Calculated volume per atom and formation energy of crystals that contain bismuth

We consider 10 crystals that contain bismuth. Their volume per atom and formation energy, given in the table, are results of PBE+D3 calculations carried out in GPAW. Unlike the other columns, the mean atomic mass is not calculated but obtained from the formula of each crystal.

| crystal | structure | mean atomic mass (u) | volume per atom (Å³) | formation energy (eV/atom) |
|---|---|---|---|---|
| Rb3Bi | Fm-3m | 116.35 | 46.24 | −0.348 |
| BiSb | zinc blende | 165.37 | 44.06 | 0.302 |
| BiI3 | R-3 | 147.42 | 43.94 | −0.770 |
| Rb2KBi | F-43m | 104.75 | 43.79 | −0.366 |
| BiSb | wurtzite | 165.37 | 41.37 | 0.168 |
| RbK2Bi | Heusler | 93.16 | 41.32 | −0.390 |
| BiSb | R3m | 165.37 | 33.11 | −0.012 |
| BiSb | rock salt | 165.37 | 31.93 | 0.040 |
| Ga4Bi2SbP | I-42m | 106.20 | 28.35 | −0.112 |
| Bi2SeO2 | I4/mmm | 105.79 | 18.63 | −0.994 |

The volume per atom ranges from 18.63 Å³ for Bi2SeO2 to 46.24 Å³ for Rb3Bi. No clear tendency links the volume per atom with the formation energy in this set of crystals. For the 3 crystals that contain rubidium, the mean volume per atom amounts to 43.78 Å³, compared with 34.48 Å³ for the remainder of the table. The crystals BiSb (zinc blende) and Rb2KBi have nearly the same volume per atom (44.06 Å³ and 43.79 Å³) but clearly different formation energies (0.302 eV/atom and −0.366 eV/atom).